None of the numbers below were measured. The density and volume per atom of these 17 crystals of space group R-3 that contain oxygen were calculated with PET-OMat-S in UPET 0.3.1. Mean atomic masses need no calculations of this kind, since the formula fixes them.

```
crystal	density (g/cm³)	mean atomic mass (u)	volume per atom (Å³)
LiMnPO4	3.0	22.4	12.283
MnNiC2O6	3.9	23.4	10.033
Li2NbAsO6	4.6	27.8	9.977
Li2MoGeO6	4.7	27.8	9.766
Li2NbSbO6	4.9	32.5	10.896
CrFeO3	5.0	31.2	10.448
CaSnO3	5.0	41.4	13.863
Mn3TeO6	5.1	38.8	12.680
LaTiO3	5.6	47.0	13.814
Li2NbBiO6	5.8	41.2	11.731
LaFe2BiO6	6.0	55.6	15.413
WTeO6	6.6	50.9	12.876
Ge3SnO8	6.7	38.7	9.646
SiSn3O8	6.8	42.7	10.443
Tl6TeO6	7.8	111.5	23.747
MgOsO3	8.1	52.5	10.815
TiRuBi2O6	8.9	66.3	12.348
```

- No crystal in the table exceeds the volume per atom of Tl6TeO6, at 23.747 Å³, and none falls below that of Ge3SnO8, at 9.646 Å³.
- A larger volume per atom mostly comes with a higher mean atomic mass.
- Not every crystal fits. LiMnPO4 has a volume per atom of 12.283 Å³ and Ge3SnO8 one of 9.646 Å³, so the volume per atom of LiMnPO4 is larger. Yet the mean atomic mass of LiMnPO4 is lower: 22.4 u against 38.7 u.